## Comparing crystals of two elements by minimum optical phonon frequency, density of states near the Fermi level and maximum zone-centre phonon frequency without LO shift

Below are 12 crystals of two elements with their minimum optical phonon frequency, density of states near the Fermi level and maximum zone-centre phonon frequency without LO shift, as calculated in VASP 6.6.1 with r2SCAN. Keep in mind that the mean atomic mass is worked out from the formula alone.

| crystal | min. optical phonon at Γ (cm⁻¹) | mean atomic mass (u) | DOS within 0.2 eV of the Fermi level (states/eV per atom) | max. phonon at Γ, no LO shift (cm⁻¹) |
|---|---|---|---|---|
| ScAg (P4/nmm) | 104 | 76.4 | 1.341 | 209 |
| Ni4Mo (I4/m) | 204 | 66.1 | 0.977 | 262 |
| CoMo (Pmma) | 87 | 77.4 | 0.864 | 259 |
| PtPb (P6/mmm) | -40 | 201.1 | 0.709 | 153 |
| ZrCr2 (cubic Laves) | 186 | 65.1 | 0.615 | 329 |
| YNi2 (cubic Laves) | 129 | 68.8 | 0.489 | 252 |
| Fe3Sn (Cu3Au type) | 150 | 71.6 | 0.404 | 266 |
| MgCu2 (cubic Laves) | 114 | 50.5 | 0.397 | 310 |
| VC (WC type) | 468 | 31.5 | 0.355 | 512 |
| Hf2Ag (I4/mmm) | 107 | 155.0 | 0.354 | 162 |
| TaSi2 (Fddd) | 151 | 79.0 | 0.231 | 439 |
| WP2 (Cmc2_1) | 162 | 81.9 | 0.169 | 545 |

The minimum optical phonon frequency ranges from -40 cm⁻¹ for PtPb up to 468 cm⁻¹ for VC. There is a rough trend that the minimum optical phonon frequency is higher where the maximum zone-centre phonon frequency without LO shift is higher. TaSi2 and Ni4Mo go the other way. Although the maximum zone-centre phonon frequency without LO shift of TaSi2 (439 cm⁻¹) is higher than that of Ni4Mo (262 cm⁻¹), the minimum optical phonon frequency of TaSi2 (151 cm⁻¹) is lower than that of Ni4Mo (204 cm⁻¹). If you see a negative frequency in the phonon table, that is an imaginary mode, and it means the structure is not stable in the form given here.